# Table of net spin moment per atom and degree of spin polarisation near the Fermi level for crystals that contain selenium

The values below are calculated, not measured. They give the net spin moment per atom and degree of spin polarisation near the Fermi level of 11 crystals that contain selenium, from PBE runs in VASP 6.6.1. Before these calculations, all structures had been relaxed with PBEsol. The calculations do not give the mean atomic mass. We obtain it from the formula.

| crystal | mean atomic mass (u) | net moment per atom (μB) | degree of spin polarisation (%) |
|---|---|---|---|
| KTiSeO (Pmm2) | 45.48 | 0.2 | 96.54 |
| Li3Fe3Se4 (Cm) | 50.42 | 1.1 | 76.31 |
| KTiSe2 (R3m) | 61.23 | 0.2 | 49.66 |
| Cr2AlCuSe6 (R3) | 66.83 | 0.5 | 51.14 |
| CrNiSe2 (P-3m1) | 67.16 | 0.6 | 52.84 |
| ScCr2CuSe6 (R3) | 68.63 | 0.5 | 46.18 |
| Cr2GaCuSe6 (R3) | 71.11 | 0.4 | 55.01 |
| MnGaSe2Br (P2/m) | 72.50 | 1.0 | 20.70 |
| V3Sb2Se3 (P-62m) | 79.16 | 0.5 | 55.65 |
| MnGaSe2I (P2/m) | 81.90 | 0.9 | 13.70 |
| VWSe4 (Cmmm) | 91.78 | 0.1 | 11.67 |

Of all crystals here, KTiSeO has the highest degree of spin polarisation near the Fermi level. Its value is 96.54 %. The lowest degree of spin polarisation near the Fermi level belongs to VWSe4, with 11.67 %. The table shows a trend. When the degree of spin polarisation near the Fermi level is higher, the mean atomic mass is mostly lower. Among the departures from this tendency is V3Sb2Se3. Its degree of spin polarisation near the Fermi level of 55.65 % exceeds the 49.66 % of KTiSe2, whereas its mean atomic mass (79.16 u) is higher than the 61.23 u found for KTiSe2.